Crystals of two elements: minimum direct gap, density, formation energy and mean nearest-neighbour distance

For 13 crystals of two elements, the table gives the minimum direct gap, density, formation energy and mean nearest-neighbour distance that r2SCAN calculations in GPAW yield.

| crystal | structure | minimum direct gap (eV) | density (g/cm³) | formation energy (eV/atom) | mean nearest-neighbour distance (Å) |
|---|---|---|---|---|---|
| Si7Ge | P-43m | 0.596 | 2.7 | 0.0068 | 2.3669 |
| SnO2 | P6_422 | 2.800 | 3.7 | −1.3922 | 1.9179 |
| Si5Ge7 | Pm | 0.767 | 4.1 | 0.0149 | 2.3946 |
| Rb2Se | antifluorite | 2.517 | 3.2 | −1.2654 | 3.4807 |
| Ag2S | Cmcm | 1.592 | 6.7 | −0.1298 | 2.4520 |
| NaCl | rock salt | 6.000 | 2.2 | −2.0949 | 2.7998 |
| SiSn | P-6m2 | 0.405 | 4.5 | 0.1269 | 2.4864 |
| Rb2S | antifluorite | 2.745 | 2.9 | −1.2335 | 3.3587 |
| SrF2 | fluorite | 7.695 | 4.3 | −4.2254 | 2.5102 |
| B2Se3 | P3_121 | 2.046 | 3.9 | −0.0424 | 1.9417 |
| Mg2Pb | antifluorite | 0.744 | 5.3 | −0.1970 | 2.9559 |
| BeF2 | P3_121 | 9.411 | 2.3 | −3.4533 | 1.5598 |
| BaH2 | rutile | 2.236 | 3.1 | −0.4473 | 2.6317 |

The formation energy ranges from −4.2254 eV/atom for SrF2 to 0.1269 eV/atom for SiSn. When we move to crystals whose formation energy is higher, the minimum direct gap mostly becomes smaller. B2Se3 runs against this tendency: its formation energy is higher than that of Mg2Pb (−0.0424 eV/atom against −0.1970 eV/atom), yet its minimum direct gap is larger (2.046 eV against 0.744 eV). Splitting the table, we find a mean formation energy of 0.0495 eV/atom for the 3 crystals that contain silicon and of −1.4481 eV/atom for all others.